# Computed effective electron mass and band gap for crystals of space group Cm that contain oxygen

We calculated the effective electron mass and band gap of 9 crystals of space group Cm that contain oxygen with PBEsol, using Quantum ESPRESSO 7.5, and collected the results in the table below. The mean atomic mass is not a calculated result. It follows from the formula.

| crystal | electron mass (mₑ) | band gap (eV) | mean atomic mass (u) |
|---|---|---|---|
| Mg2ZnCd5O8 | 0.12 | 0.4 | 50.3 |
| Mg2ZnCd2O5 | 0.19 | 0.8 | 41.9 |
| MgGa2In2CdO8 | 0.20 | 1.3 | 45.3 |
| Zn3AlGa2In3O12 | 0.21 | 1.4 | 42.8 |
| Mg3Zn5O8 | 0.23 | 1.5 | 33.0 |
| Mg2GeSe2O2 | 0.27 | 0.6 | 44.5 |
| Na4SiGeO6 | 0.45 | 3.3 | 24.1 |
| CaHf2ZnO4F4 | 0.62 | 4.0 | 50.2 |
| Ba3HfTi2O9 | 0.67 | 2.2 | 55.3 |

Of all entries, CaHf2ZnO4F4 has the largest band gap (4.0 eV) and Mg2ZnCd5O8 the smallest band gap (0.4 eV). The effective electron mass mostly goes up with the band gap. MgGa2In2CdO8 and Mg2GeSe2O2 run the other way. The band gap of MgGa2In2CdO8, at 1.3 eV, is larger than the 0.6 eV of Mg2GeSe2O2, yet the effective electron mass of MgGa2In2CdO8 is smaller, at 0.20 mₑ against 0.27 mₑ. In the table, 5 crystals contain magnesium. Their mean band gap is 0.9 eV, compared with 2.7 eV for the rest.